## Poisson's ratio, Young's modulus, Debye temperature and mean nearest-neighbour distance across crystals of space group P-42_1m that contain oxygen

Below are Poisson's ratio, Young's modulus, Debye temperature and mean nearest-neighbour distance of 7 crystals of space group P-42_1m that contain oxygen. None of the values is measured. They were computed in SevenNet 0.13.0 with SevenNet-0.

| crystal | Poisson's ratio | Young's modulus (GPa) | elastic Debye temperature (K) | mean nearest-neighbour distance (Å) |
|---|---|---|---|---|
| Y2Si3As4O3 | 0.3661 | 46 | 248.3 | 2.0697 |
| Y2Si3P4O3 | 0.3442 | 75 | 371.0 | 2.0122 |
| MgTa2O6 | 0.2935 | 205 | 473.3 | 1.9387 |
| MgSb2O6 | 0.2856 | 189 | 526.0 | 1.9620 |
| HfGeO4 | 0.2831 | 257 | 532.3 | 1.9495 |
| VGeO4 | 0.3323 | 212 | 606.8 | 1.9175 |
| TiSiO4 | 0.2691 | 338 | 890.6 | 1.8162 |

The trend is negative. A larger mean nearest-neighbour distance usually comes with a lower Young's modulus. The trend fails for HfGeO4 and MgTa2O6. By mean nearest-neighbour distance, HfGeO4 is ahead: 1.9495 Å against 1.9387 Å. By Young's modulus, the result is higher for HfGeO4: 257 GPa against 205 GPa. No crystal here exceeds Y2Si3As4O3 in mean nearest-neighbour distance, at 2.0697 Å. None falls below TiSiO4, at 1.8162 Å.